Calculations with PBE in SIESTA 5.4.2 give the density of states near the Fermi level and work function of the 14 films with (100) faces listed in the table below. The crystal structures had been relaxed beforehand with another method, PBEsol.

| crystal | crystal structure | film | DOS within 0.2 eV of the Fermi level (states/eV per atom) | work function (eV) |
|---|---|---|---|---|
| Cu3Se2(100) | P-42_1m | 9.4 Å | 0.7 | 5.297 |
| PtSi(100) | Pnma | 5.6 Å | 0.5 | 5.031 |
| AuBiTe4(100) | P2/m | 17.6 Å | 0.4 | 5.026 |
| Sc2AlIn3N6(100) | – | 10 Å, Al at the surface | 0.2 | 5.008 |
| Ni2SiGe(100) | Pmn2_1 | 6.7 Å | 0.4 | 4.414 |
| WMoSi4(100) | C2/m | 8.1 Å | 0.5 | 4.412 |
| CaRuO3(100) | Pnma | 8.3 Å | 0.5 | 4.361 |
| CoRu3(100) | Imm2 | 5.3 Å | 1.5 | 4.212 |
| NbGa3(100) | I4/mmm | 5.7 Å | 0.7 | 4.191 |
| LaSbTe(100) | P4/nmm | 6.5 Å | 0.8 | 4.029 |
| CoAgIr(100) | Imm2 | 6.7 Å | 1.2 | 3.960 |
| MnFeCo(100) | Fmm2 | 4.1 Å | 1.3 | 3.540 |
| Hf10Ag2Pd3(100) | – | 8 Å, Ag at the surface | 1.0 | 2.992 |
| LaScSb(100) | I4/mmm | 4.5 Å | 1.8 | 2.347 |

Crystals with a larger work function tend to have a lower density of states near the Fermi level, though the rule is not without exceptions. One departure from the rule is found in Cu3Se2(100), whose work function of 5.297 eV is larger than the 4.414 eV of Ni2SiGe(100), while its density of states near the Fermi level of 0.7 states/eV per atom is higher than the 0.4 states/eV per atom of Ni2SiGe(100).

The same kind of exception appears when CoRu3(100) is set beside Hf10Ag2Pd3(100). Here CoRu3(100) has the larger work function (4.212 eV, compared with 2.992 eV), and yet its density of states near the Fermi level is higher (1.5 states/eV per atom, compared with 1.0 states/eV per atom). Of all the crystals in the table, LaScSb(100) has the highest density of states near the Fermi level, 1.8 states/eV per atom, and Sc2AlIn3N6(100) the lowest, 0.2 states/eV per atom. For CoRu3(100) the work function is 4.212 eV, for NbGa3(100) it is 4.191 eV, hardly different. The density of states near the Fermi level of the two, 1.5 states/eV per atom and 0.7 states/eV per atom, differs clearly. It is useful to split the table. The 3 crystals that contain cobalt average 1.3 states/eV per atom in density of states near the Fermi level, while the others average 0.7 states/eV per atom.